### Shear modulus, transverse speed of sound and elastic constant C13 of crystals that contain yttrium

Calculated values of the shear modulus, transverse speed of sound and elastic constant C13 for 16 crystals that contain yttrium are collected in the table. The calculations used HSE06 in the unnamed plane-wave code.

```
crystal            shear modulus (GPa)  transverse speed of sound (km/s)  C13 (GPa)
YAlCO (P6_3mc)                  109.95                               4.9     104.17
YTaN2 (P6_3/mmc)                184.83                               4.2     139.86
YGaCO (P6_3mc)                  101.00                               4.2      97.61
YScCO (P6_3mc)                   71.30                               4.0      95.82
SrYFe2O5 (P4/mmm)                73.06                               3.7      68.90
CaYFe2O5 (P4/mmm)                61.95                               3.6      71.68
YInCO (P6_3mc)                   77.50                               3.5      82.32
Y3Mg2Al (P-3m1)                  35.72                               3.1      12.74
Y2O3 (P-3m1)                     49.74                               3.0      98.95
Y3Mg2Zn (P-3m1)                  32.72                               2.8      15.44
Y2C (R-3m)                       36.81                               2.8      25.05
Y3Mg2Sn (P-3m1)                  32.87                               2.7      14.62
Y3Zn2Cu (P4/mmm)                 34.02                               2.5      45.00
Y3Zn2Ag (P4/mmm)                 34.86                               2.4      46.19
Y3Zn2Pd (P4/mmm)                 35.50                               2.4      47.12
Y3Zn2Au (P4/mmm)                 37.51                               2.3      49.32
```

In most cases, a crystal with a higher shear modulus also has a higher elastic constant C13. SrYFe2O5 goes against this tendency. Its shear modulus is higher than that of Y2O3 (73.06 GPa against 49.74 GPa), yet its elastic constant C13, 68.90 GPa, is lower than the 98.95 GPa of Y2O3. For the elastic constant C13, the extremes are YTaN2 at 139.86 GPa and Y3Mg2Al at 12.74 GPa. For Y3Zn2Cu 45.00 GPa, Y3Zn2Ag 46.19 GPa, Y3Zn2Au 49.32 GPa, where a single element moves down its group, the elastic constant C13 rises every time. Averaged over the 3 crystals that contain magnesium, the elastic constant C13 is 14.27 GPa, compared with 74.77 GPa for the rest.